## Table of electron affinity, band gap and mean nearest-neighbour distance for films that contain hafnium

Here you will find 18 films that contain hafnium, each with its electron affinity, band gap and mean nearest-neighbour distance as calculated in the unnamed plane-wave code at the PBEsol level.

\begin{tabular}{lrrrrr}
\hline
crystal & crystal structure & film & electron affinity (eV) & band gap (eV) & mean nearest-neighbour distance (Å) \\
\hline
HfTiCo2Sb2(11-20) & R3m & 8.4 Å & 4.08 & 0.173 & 2.44 \\
Hf2Ti2TeO7(100) & – & 12 Å, Te at the surface & 4.63 & 0.508 & 1.97 \\
Hf2TiSi3C6(11-20) & – & 10 Å, Ti at the surface & 3.56 & 0.551 & 1.92 \\
HfSiC2(11-20) & – & 10 Å, Hf at the surface & 2.99 & 0.787 & 1.93 \\
Ba2HfSe4(100) & I4/mmm & 10.2 Å & 3.43 & 1.142 & 2.74 \\
HfSnO4(100) & Cmmm & 13.6 Å & 6.03 & 1.501 & 2.02 \\
MgHfIn2O6(11-20) & P-3m1 & 7.0 Å & 4.04 & 1.850 & 2.03 \\
Hf2N2O(100) & C2/m & 17.8 Å & 2.96 & 1.920 & 2.09 \\
HfTiO4(001) & P-42\_1m & 12.3 Å & 2.74 & 2.656 & 1.88 \\
HfNF(110) & half-Heusler & 5.4 Å & 2.26 & 2.752 & 2.15 \\
La2MgHfSO5(11-20) & – & 11 Å, S at the surface & 3.93 & 3.051 & 2.13 \\
ZrHfO4(001) & P-42\_1m & 12.9 Å & 2.13 & 3.634 & 2.00 \\
SrHfO3(100) & Pnma & 8.7 Å & 2.25 & 3.636 & 2.10 \\
HfGeO4(001) & I4\_1/a & 10.5 Å & 3.85 & 3.729 & 1.83 \\
La2MgHfO6(11-20) & R-3 & 11.4 Å & 2.03 & 3.840 & 2.09 \\
HfO2(110) & – & 11 Å, O at the surface & 1.81 & 3.881 & 2.04 \\
Sr2ZrHfO6(100) & I4/m & 11.5 Å & 2.12 & 3.902 & 2.11 \\
ThHfSi2O8(100) & I-4m2 & 6.9 Å & 3.03 & 4.064 & 1.73 \\
\hline
\end{tabular}

A larger band gap tends to come with a smaller electron affinity in this table. ThHfSi2O8(100) and ZrHfO4(001) go against this: ThHfSi2O8(100) has a band gap of 4.064 eV and ZrHfO4(001) one of 3.634 eV, but the electron affinity is 3.03 eV for ThHfSi2O8(100) and 2.13 eV for ZrHfO4(001), so that of ThHfSi2O8(100) is larger. The electron affinity ranges from 1.81 eV for HfO2(110) up to 6.03 eV for HfSnO4(100).